This table lists the formation energy and volume per atom of 11 crystals that contain germanium, calculated with revPBE in SIESTA. The mean atomic mass is determined by the formula and is therefore independent of the method used.

| crystal | structure | formation energy (eV/atom) | mean atomic mass (u) | volume per atom (Å³) |
|---|---|---|---|---|
| ScGeSbTe4 | Cccm | -0.381 | 107.1 | 32.33 |
| ScGeSbTe4 | Cmme | -0.379 | 107.1 | 32.27 |
| Ge2Sn2Te3Se | Cm | -0.229 | 105.6 | 31.35 |
| Si5Ge5SnC | Cm | 0.149 | 52.9 | 21.52 |
| HfSi5Ge5C | Cm | 0.101 | 57.8 | 21.27 |
| ScRuGe2 | Heusler | -0.355 | 72.8 | 16.58 |
| Ni3PdGe4 | Pm | -0.252 | 71.6 | 14.86 |
| Ni4Si3Ge | Pm | -0.390 | 49.0 | 12.79 |
| Ni4Si3Ge | R3 | -0.297 | 49.0 | 12.17 |
| Co4Si3Ge | R3 | -0.423 | 49.1 | 11.47 |
| ZrGeO4 | I4_1/a | -2.433 | 38.0 | 11.00 |

The mean atomic mass and the volume per atom broadly increase together: where the mean atomic mass is higher, the volume per atom is usually larger. The tendency does not hold for ScRuGe2 and Si5Ge5SnC. Although the mean atomic mass of ScRuGe2 is higher (72.8 u compared with 52.9 u), its volume per atom, 16.58 Å³, is smaller than that of Si5Ge5SnC, 21.52 Å³. The volume per atom ranges from 11.00 Å³ for ZrGeO4 to 32.33 Å³ for ScGeSbTe4 (Cccm).